Selenium-doped crystals: distance to the site's neighbours, maximum gap near the Fermi level and change in volume per atom

The table below lists the distance to the site's neighbours, maximum gap near the Fermi level and change in volume per atom of 8 selenium-doped crystals. All values were calculated with PBE in VASP.

| crystal | crystal structure | defect | mean distance to neighbours (Å) | max. gap near the Fermi level (eV) | change in volume (%) |
|---|---|---|---|---|---|
| TlI | rock salt | Se-doped, cell of 32 atoms | 3.20 | 1.95 | -3.14 |
| Ba2SnS4 | P2_1/c | Se-doped, cell of 28 atoms | 2.56 | 1.90 | 0.67 |
| ZnCd3S4 | P-43m | Se-doped, cell of 32 atoms | 2.61 | 1.15 | 0.88 |
| NaAgCl2 | P2/m | Se-doped, cell of 24 atoms | 2.77 | 1.56 | 1.20 |
| AgCl | rock salt | Se-doped, cell of 32 atoms | 2.65 | 0.80 | 1.63 |
| Cu3AuSO | R3m | Se-doped, cell of 24 atoms | 2.29 | 1.09 | 2.12 |
| GaN | zinc blende | Se-doped, cell of 32 atoms | 2.39 | 1.08 | 5.80 |
| Ge3N4 | I-43d | Se-doped, cell of 28 atoms | 2.36 | 0.51 | 6.84 |

Of all the crystals in the table, Se-doped TlI has the largest maximum gap near the Fermi level, at 1.95 eV, and Se-doped Ge3N4 has the smallest maximum gap near the Fermi level, at 0.51 eV. In this table, a larger maximum gap near the Fermi level mostly comes with a smaller change in volume per atom. We should read this as a tendency, since not every pair of crystals follows it. One exception is given by Se-doped NaAgCl2 and Se-doped ZnCd3S4, with values of maximum gap near the Fermi level of 1.56 eV and 1.15 eV and values of change in volume per atom of 1.20 % and 0.88 %. Here the crystal with the larger maximum gap near the Fermi level, Se-doped NaAgCl2, has the larger change in volume per atom.